### Results for crystals of space group Cmce: volume per atom and density

We calculated the volume per atom and density of 7 crystals of space group Cmce with PBE as implemented in the unnamed code, and the values are collected in the table. Unlike the other columns, the mean atomic mass was derived from the chemical formula rather than from the calculations.

| crystal | mean atomic mass (u) | volume per atom (Å³) | density (g/cm³) |
|---|---|---|---|
| Sc | 45.0 | 26.2 | 2.9 |
| Mg | 24.3 | 23.3 | 1.7 |
| Ta | 180.9 | 19.1 | 15.7 |
| ZrPb2O4 | 81.4 | 16.2 | 8.4 |
| Re | 186.2 | 16.0 | 19.3 |
| Co | 58.9 | 11.6 | 8.4 |
| B | 10.8 | 6.4 | 2.8 |

The volume per atom and the density did not show any consistent trend with respect to each other in this set. The relation used was density = 1.6605 × (mean atomic mass in u) / (volume per atom in Å³), with the density in g/cm³. The crystals ZrPb2O4 and Re had nearly the same volume per atom (16.2 Å³ and 16.0 Å³) but clearly different values of density (8.4 g/cm³ and 19.3 g/cm³). The volume per atom was largest for Sc (26.2 Å³) and smallest for B (6.4 Å³).